**Computed band gaps, crystals that contain zirconium**

Calculated band gaps for 9 crystals that contain zirconium are tabulated here. Method: GLLB-SC, program: GPAW. These calculations use structures previously relaxed with r2SCAN. Unlike the other columns, the mean atomic mass needs no calculation: the formula fixes it.

```
crystal     structure  band gap (eV)  mean atomic mass (u)
ZrHfO4          I-4m2            7.2                 55.62
ZrHfO4        P-42_1m            6.8                 55.62
ZrHfTiGeO8        I-4            5.6                 43.18
Zr2NbAlO8         I-4            5.4                 35.86
ZrHf2TiO8          Cm            5.2                 52.01
Zr3SiO8          Pmmm            3.8                 35.81
Mg2ZrPbO6       Fm-3m            3.7                 44.30
ZrTiSn2O6        Pmm2            2.7                 47.25
ZrSeO          P4/nmm            1.4                 62.06
```

- Of all entries, ZrHfO4 (I-4m2) has the largest band gap at 7.2 eV, while ZrSeO has the smallest at 1.4 eV.
- The band gap and the mean atomic mass show no clear relation in this table.
- Crystals that contain hafnium, 4 in all, show a mean band gap of 6.2 eV. For the others the mean is 3.4 eV.